The following table contains the calculated formation energy and elastic constant C13 for 15 crystals that contain zinc. All values were obtained with PET-OMAD-S+D3(BJ) in UPET 0.3.1.

```
crystal      structure  formation energy (eV/atom)  C13 (GPa)
MgZn2SeS2        I-4m2                       −0.98      58.88
Zn2BrN            P3m1                       −0.27      17.19
Mg2ZnCdS4         P3m1                       −1.12      47.12
ZnSiN2            R-3m                       −0.64     113.06
Zn2NCl            P3m1                       −0.34      18.58
Zn6SeS5          P-4m2                       −0.82      65.88
Zn4CdTe2Se3        R3m                       −0.43      37.78
Zn2Cd2TeS3        P3m1                       −0.56      44.41
Zn4CdS5            R3m                       −0.81      49.47
Zn2PBr             R3m                       −0.36      14.63
MgZn5Te3Se3       P3m1                       −0.48      33.60
Zn2IN             P3m1                       −0.10      19.42
Mg2ZnCdSe4        P3m1                       −0.84      38.25
Mg2ZnCdTe4        P3m1                       −0.51      29.19
MgZnSe2           P3m1                       −0.87      38.54
```

In most cases, a higher formation energy was accompanied by a lower elastic constant C13. Compared with Mg2ZnCdS4, ZnSiN2 had a higher formation energy (−0.64 eV/atom against −1.12 eV/atom) but a higher elastic constant C13 (113.06 GPa against 47.12 GPa), contrary to the trend. The elastic constant C13 was highest for ZnSiN2 (113.06 GPa) and lowest for Zn2PBr (14.63 GPa). Replacing one element by the next one down its group lowered the elastic constant C13 at every step: Mg2ZnCdS4 47.12 GPa, Mg2ZnCdSe4 38.25 GPa, Mg2ZnCdTe4 29.19 GPa.